# Computed densities of states near the Fermi level of crystals that contain niobium

Here are the calculated densities of states near the Fermi level for 8 crystals that contain niobium, obtained with LDA in SIESTA. The structures used here were relaxed beforehand with PBEsol. The mean atomic masses are taken from the formulas and were not calculated.

| crystal | DOS within 0.2 eV of the Fermi level (states/eV per atom) | mean atomic mass (u) |
|---|---|---|
| Ba2TiNbS6 (P-3m1) | 0.1 | 61 |
| NbSnPb2O6 (P4mm) | 0.2 | 72 |
| ZrHfNbN3 (Imm2) | 0.3 | 67 |
| TiNbAl6 (C2/m) | 0.3 | 38 |
| HfNbN2 (P-6m2) | 0.3 | 75 |
| HfTiNb2N4 (P2/m) | 0.4 | 59 |
| Ti2NbN3 (I4/mmm) | 0.4 | 38 |
| NbRu6Mo (P-6m2) | 1.2 | 99 |

NbRu6Mo has the highest density of states near the Fermi level in the table (1.2 states/eV per atom). The lowest density of states near the Fermi level belongs to Ba2TiNbS6 (0.1 states/eV per atom). Sorting by density of states near the Fermi level does not sort the mean atomic mass in any recognizable way.